**The maximum atomic spin moments of crystals of space group Pbcm**

The table summarizes r2SCAN results from VASP for the maximum atomic spin moments of 14 crystals of space group Pbcm. The geometries were taken from an earlier relaxation carried out with PBE+U. Only the mean atomic mass is not computed here. It is fixed by the formula of each crystal.

| crystal | max. spin moment of an atom (μB) | mean atomic mass (u) |
|---|---|---|
| KVO3 | 0.00 | 27.6 |
| NaYVO4 | 0.95 | 32.4 |
| NaYCrO4 | 2.09 | 32.6 |
| NaYMnO4 | 2.73 | 33.0 |
| KYVO4 | 0.95 | 34.7 |
| KYCrO4 | 1.97 | 34.9 |
| KYMnO4 | 2.76 | 35.3 |
| RbVO3 | 0.00 | 36.9 |
| KLaVO4 | 0.94 | 41.8 |
| NaLuVO4 | 0.95 | 44.7 |
| YMnAgO4 | 2.87 | 45.1 |
| CsVO3 | 0.00 | 46.4 |
| CsYCrO4 | 2.01 | 48.3 |
| VTlO3 | 0.00 | 60.7 |

Within this table, the mean atomic mass and the maximum atomic spin moment show no clear relation to each other. The 8 crystals that contain vanadium have a mean maximum atomic spin moment of 0.47 μB, compared with 2.40 μB for the rest. Compare KYVO4 (mean atomic mass 34.7 u, maximum atomic spin moment 0.95 μB) with KYMnO4 (mean atomic mass 35.3 u, maximum atomic spin moment 2.76 μB): nearly equal in mean atomic mass, yet clearly apart in maximum atomic spin moment.